Lattice parameter a and formation energy, crystals of space group Pc

Lattice parameter a and formation energy of 9 crystals of space group Pc, from PBE calculations in Quantum ESPRESSO.

```json
[
  {"crystal": "AlGaSbN", "a (Å)": 6.58, "formation energy (eV/atom)": -0.26},
  {"crystal": "AlGaAsN", "a (Å)": 5.96, "formation energy (eV/atom)": -0.31},
  {"crystal": "AlGaPN", "a (Å)": 5.86, "formation energy (eV/atom)": -0.43},
  {"crystal": "Na2MgSiO4", "a (Å)": 5.34, "formation energy (eV/atom)": -2.45},
  {"crystal": "Na2ZnSiO4", "a (Å)": 5.34, "formation energy (eV/atom)": -2.13},
  {"crystal": "Zn2SiGeN4", "a (Å)": 5.16, "formation energy (eV/atom)": -0.48},
  {"crystal": "Mg2SiGeN4", "a (Å)": 5.13, "formation energy (eV/atom)": -0.87},
  {"crystal": "HfTiO4", "a (Å)": 4.98, "formation energy (eV/atom)": -3.27},
  {"crystal": "Nb2AsP", "a (Å)": 4.83, "formation energy (eV/atom)": -0.85}
]
```

Mostly, a crystal with a higher formation energy also has a larger lattice parameter a. An exception is Nb2AsP: its formation energy is higher than that of Na2MgSiO4 (−0.85 eV/atom against −2.45 eV/atom), yet its lattice parameter a is smaller (4.83 Å against 5.34 Å). In AlGaPN −0.43 eV/atom, AlGaAsN −0.31 eV/atom, AlGaSbN −0.26 eV/atom, one element moves down its group and formation energy rises at each step.